Listed are 12 crystals of space group R3c with their maximum zone-centre phonon frequency without LO shift and lattice parameter a, each calculated with SevenNet-0+D3(BJ) in SevenNet.

<table>
<tr><th>crystal</th><th>max. phonon at Γ, no LO shift (cm⁻¹)</th><th>a (Å)</th></tr>
<tr><td>NaSbS3</td><td>304</td><td>6.8574</td></tr>
<tr><td>NaVS3</td><td>449</td><td>6.4219</td></tr>
<tr><td>LiNbS3</td><td>451</td><td>6.1360</td></tr>
<tr><td>NaTaS3</td><td>461</td><td>6.5608</td></tr>
<tr><td>NaNbS3</td><td>467</td><td>6.5838</td></tr>
<tr><td>AlInO3</td><td>670</td><td>5.1720</td></tr>
<tr><td>AlGaO3</td><td>704</td><td>4.8993</td></tr>
<tr><td>ScAlO3</td><td>716</td><td>5.0773</td></tr>
<tr><td>ZrCdO3</td><td>726</td><td>5.6106</td></tr>
<tr><td>LuAlO3</td><td>751</td><td>5.2106</td></tr>
<tr><td>MgTiO3</td><td>766</td><td>5.0842</td></tr>
<tr><td>LiNbO3</td><td>847</td><td>5.1600</td></tr>
</table>

At the extremes of lattice parameter a stand NaSbS3 with 6.8574 Å and AlGaO3 with 4.8993 Å. As a tendency, crystals whose lattice parameter a is larger have a lower maximum zone-centre phonon frequency without LO shift. A counterexample is LuAlO3, whose lattice parameter a of 5.2106 Å is larger than the 4.8993 Å of AlGaO3, while its maximum zone-centre phonon frequency without LO shift, 751 cm⁻¹, is higher than the 704 cm⁻¹ found for AlGaO3. Moving one element down its group, as in NaVS3 6.4219 Å, NaNbS3 6.5838 Å, NaTaS3 6.5608 Å, gives no steady trend in the lattice parameter a. A mean lattice parameter a of 6.5120 Å holds for the 5 crystals that contain sulfur, and one of 5.1734 Å for the others.